Crystals of the Cu3Au type: calculated entropy at 298 K, lattice parameter a and heat capacity at 300 K

Listed below are the entropy at 298 K, lattice parameter a and heat capacity at 300 K of 19 crystals of the Cu3Au type, as calculated using PBEsol and the VASP 6.6.1 code.

```
crystal	entropy at 298 K (J/(K·mol of atoms))	a (Å)	isobaric heat capacity at 300 K (J/(K·mol of atoms))
LiCu3	28.4	3.577	23
TiRh3	30.5	3.799	24
LiPt3	33.0	3.827	24
CuPt3	37.6	3.842	25
Pd3Pt	36.7	3.881	26
AuPd3	37.8	3.925	25
TiAl3	22.9	3.949	23
HfZn3	38.7	3.974	25
LiAu3	38.8	3.983	24
Au3Pt	45.3	4.039	26
InAg3	44.8	4.140	26
Al3In	37.3	4.209	25
Ag3Pb	50.4	4.251	26
Zr3Ti	41.5	4.370	25
YPb3	54.9	4.807	26
NaPb3	54.7	4.849	26
CaPb3	52.3	4.866	26
CaLa3	52.8	5.204	26
Sr3Ca	51.4	5.806	26
```

- Among the crystals considered, Sr3Ca has the largest lattice parameter a (5.806 Å) and LiCu3 the smallest (3.577 Å).
- For most of the crystals, a larger lattice parameter a goes together with a higher entropy at 298 K.
- Not all crystals follow this pattern. The lattice parameter a is larger for Sr3Ca (5.806 Å) than for YPb3 (4.807 Å), whereas the entropy at 298 K of Sr3Ca (51.4 J/(K·mol of atoms)) is lower than that of YPb3 (54.9 J/(K·mol of atoms)).